# Elemental crystals: density, mean nearest-neighbour distance, density of states near the Fermi level and maximum zone-centre phonon frequency without LO shift

The table that follows gathers 17 elemental crystals together with their density, mean nearest-neighbour distance, density of states near the Fermi level and maximum zone-centre phonon frequency without LO shift. The values are not measured but calculated, with PBEsol as implemented in GPAW 26.7.0.

```
crystal  structure  density (g/cm³)  mean nearest-neighbour distance (Å)  DOS within 0.2 eV of the Fermi level (states/eV per atom)  max. phonon at Γ, no LO shift (cm⁻¹)
Hg          P6/mmm             13.8                               3.0386                                                       0.23                                  76.0
Ba        P6_3/mmc              3.9                               4.3594                                                       1.68                                  76.5
Sr        P6_3/mmc              2.8                               4.1797                                                       1.29                                  95.7
Bi            R-3m             10.1                               3.0774                                                       0.11                                  97.8
Re             hcp             21.2                               2.7306                                                       0.79                                 117.3
Ge             hcp              6.6                               2.9088                                                       0.42                                 136.4
Ta          P6/mmm             16.7                               2.7025                                                       1.05                                 152.9
Ca        P6_3/mmc              1.6                               3.8490                                                       1.30                                 154.3
Ag          P6/mmm             10.5                               2.6975                                                       0.26                                 178.1
Sn         diamond              5.7                               2.8244                                                       0.06                                 184.7
Sn        P6_3/mmc              5.7                               2.8183                                                       0.04                                 188.4
Ga            Cmce              6.0                               2.4951                                                       0.21                                 239.4
Mg        P6_3/mmc              1.8                               3.1541                                                       0.43                                 256.0
Cu        P6_3/mmc              9.2                               2.5296                                                       0.31                                 258.5
Ge             R-3              5.9                               2.4845                                                       0.13                                 269.8
Ge         diamond              5.2                               2.4624                                                       0.02                                 289.0
Al            Ia-3              1.9                               2.5381                                                       0.65                                 376.8
```

Looking down the table, I see that the crystals with a higher maximum zone-centre phonon frequency without LO shift mostly show a smaller mean nearest-neighbour distance. A counterexample: Mg (maximum zone-centre phonon frequency without LO shift 256.0 cm⁻¹, mean nearest-neighbour distance 3.1541 Å) and Re (maximum zone-centre phonon frequency without LO shift 117.3 cm⁻¹, mean nearest-neighbour distance 2.7306 Å). The maximum zone-centre phonon frequency without LO shift of Mg is higher, yet its mean nearest-neighbour distance is larger. Likewise, Ca has a higher maximum zone-centre phonon frequency without LO shift than Hg, at 154.3 cm⁻¹ against 76.0 cm⁻¹, while its mean nearest-neighbour distance of 3.8490 Å is nonetheless larger than the value of 3.0386 Å for Hg. The highest maximum zone-centre phonon frequency without LO shift in the table belongs to Al and the lowest to Hg.